The table below lists the Fermi velocity, mean nearest-neighbour distance and density of states near the Fermi level of 12 crystals of space group P-3m1, as calculated with AM05 in SIESTA 5.4.2. The mean atomic mass given in the table is not a result of the calculations but follows directly from the formula.

```
crystal	mean atomic mass (u)	mean Fermi velocity (×10⁵ m/s)	mean nearest-neighbour distance (Å)	DOS within 0.2 eV of the Fermi level (states/eV per atom)
AgAu3	175	13.1	2.87	0.27
Pd2Pt	136	3.1	2.73	1.91
AgSn3	116	9.7	3.07	0.47
In3Ag	113	10.5	3.03	0.44
Cu2Pt	107	8.4	2.54	0.35
Ni2Pt	104	2.8	2.48	1.62
Fe2Pt	102	2.7	2.58	1.14
NiRu2	87	3.6	2.59	1.39
TaMoN2	76	6.3	2.19	0.38
NbMoN2	54	6.2	2.18	0.38
Al3Ag	47	10.7	2.81	0.33
CrMoN2	44	4.6	2.05	0.64
```

As a rule, though with some exceptions, the crystals with a higher Fermi velocity are those with a lower density of states near the Fermi level. AgSn3 departs from this trend. Its Fermi velocity is higher than that of NbMoN2 (9.7 ×10⁵ m/s against 6.2 ×10⁵ m/s), yet its density of states near the Fermi level is higher (0.47 states/eV per atom against 0.38 states/eV per atom). Pd2Pt stands at the upper end of the range, with a density of states near the Fermi level of 1.91 states/eV per atom, and AgAu3 at the lower end, with 0.27 states/eV per atom.